Crystals of four elements: formation energy, bulk modulus and volume per atom

We consider 15 crystals of four elements. Their formation energy, bulk modulus and volume per atom were calculated with UPET at the PET-MAD-S 1.6 level and are listed below.

```
crystal             formation energy (eV/atom)  bulk modulus (GPa)  volume per atom (Å³)
In3SbAsP (Imm2)                        -0.2996                54.0                29.499
Sn4Te2SeS (P2/m)                       -0.3323                43.5                29.169
Ga5SbAs2P2 (Imm2)                      -0.4002                65.2                22.848
Cd4Hg3Te6Se (R3m)                      -0.4403                39.3                34.429
ZrNbRuC (P-6m2)                        -0.5028               209.9                14.688
LiCuHBr (R3m)                          -0.5423                31.4                16.656
Al2InAsP2 (Imm2)                       -0.5719                70.5                22.945
Sn2Pb3Se3S2 (R-3m)                     -0.5770                50.7                27.617
InCuSeS (Pmm2)                         -0.6012                64.3                22.836
InCuSeS (P-4)                          -0.6022                63.1                22.824
Na2LiBi3S6 (P2/m)                      -0.8178                62.6                22.360
ZrTaNb2N4 (P-6m2)                      -1.4788               241.4                10.978
NaCaLaI6 (P312)                        -1.8649                18.8                42.101
K2YTe2F (Cmmm)                         -1.9364                36.0                31.233
CsSrBrCl2 (P4/mmm)                     -2.5554                20.7                38.410
```

As the volume per atom increases, the bulk modulus mostly decreases. In3SbAsP and LiCuHBr form an exception: with volume per atom values of 29.499 Å³ and 16.656 Å³, the bulk modulus of In3SbAsP (54.0 GPa) is higher than that of LiCuHBr (31.4 GPa). The bulk modulus ranges from 18.8 GPa for NaCaLaI6 to 241.4 GPa for ZrTaNb2N4.